We computed density of states near the Fermi level, degree of spin polarisation near the Fermi level and net spin moment per atom with r2SCAN in VASP for 10 crystals of space group P-6m2, and the table gives the results. Before these calculations, the crystal structures were relaxed with a different method, PBEsol. The mean atomic mass column is not a result of the calculations but follows from the formula.

```
crystal,DOS within 0.2 eV of the Fermi level (states/eV per atom),degree of spin polarisation (%),mean atomic mass (u),net moment per atom (μB)
ZnCoO2,0.391,99.83,39.1,0.8
Ni3Pd,1.699,81.64,70.6,0.6
FeCo2,1.009,75.24,57.9,2.0
Ti2Te2O,0.671,68.55,73.4,0.4
Co3Ni,0.744,66.51,58.9,1.5
Al2Co3Ir3,0.734,52.23,100.9,0.9
Cr2SbTe,0.328,44.21,88.3,1.7
Fe2SbTe,0.889,36.12,90.3,0.9
Al2Co3Ru3,1.167,27.54,66.7,0.9
Al3Co,0.510,12.88,35.0,0.2
```

At one end of the degree of spin polarisation near the Fermi level range we find ZnCoO2 with 99.83 %, and at the other end Al3Co with 12.88 %. The mean atomic mass and the degree of spin polarisation near the Fermi level appear to vary independently across this table. A mean degree of spin polarisation near the Fermi level of 30.88 % holds for the 3 crystals that contain aluminium, while the rest average 67.44 %.